I used Elk 10.4.9 with AM05 to calculate the effective hole mass and minimum direct gap of the 8 crystals of three elements in this table. Before these calculations I had relaxed all crystal structures with PBEsol.

```
crystal	hole mass (mₑ)	minimum direct gap (eV)
CuAgCl2 (P-4m2)	0.7	0.4
AlInAs2 (P-4m2)	0.1	0.7
CeTeO (half-Heusler)	1.2	0.8
CeSeO (half-Heusler)	1.2	1.1
CeSO (half-Heusler)	1.2	1.3
Sr3SeO2 (P-3m1)	0.6	2.0
TiSnO3 (P4mm)	0.5	2.1
ScInN2 (R-3m)	0.4	2.6
```

- ScInN2 has the largest minimum direct gap in the table, 2.6 eV, and CuAgCl2 has the smallest minimum direct gap, 0.4 eV.
- In this set, knowing the minimum direct gap of a crystal tells me little about its effective hole mass.
- Replacing one element by the next in its group gives CeSO 1.3 eV, CeSeO 1.1 eV, CeTeO 0.8 eV, so the minimum direct gap falls at each step.